## Mean nearest-neighbour distance, density, minimum optical phonon frequency and formation energy for crystals of space group I-4m2

For 9 crystals of space group I-4m2, the mean nearest-neighbour distance, density, minimum optical phonon frequency and formation energy were calculated in SevenNet at the SevenNet-0 level and are listed in the table.

```
crystal     mean nearest-neighbour distance (Å)  density (g/cm³)  min. optical phonon at Γ (cm⁻¹)  formation energy (eV/atom)
Sc3Si2N3O4                                1.927              4.2                             -175                      -2.101
GaIn4As2P3                                2.557              4.8                               46                      -0.242
Zn4CuO5                                   1.995              5.5                               72                      -1.247
PbSb2Te4                                  3.073              6.2                              -90                      -0.123
Al3As2P                                   2.434              3.2                              103                      -0.543
Sc3Ge2N3O4                                1.976              4.9                             -265                      -1.601
Ga3Sb2P                                   2.547              5.1                               47                      -0.187
YGeSbTe4                                  3.050              5.7                              -78                      -0.486
TaAl2Ru                                   2.782              9.0                              100                      -0.477
```

The highest minimum optical phonon frequency in the table belongs to Al3As2P (103 cm⁻¹), the lowest to Sc3Ge2N3O4 (-265 cm⁻¹). The formation energy and the minimum optical phonon frequency show no clear relation in this table. Similar formation energies do not imply similar minimum optical phonon frequencies: YGeSbTe4 and TaAl2Ru have formation energies of -0.486 eV/atom and -0.477 eV/atom but minimum optical phonon frequencies of -78 cm⁻¹ and 100 cm⁻¹.

Negative entries in the phonon table stand for imaginary frequencies. They show that the structure is not stable in this form.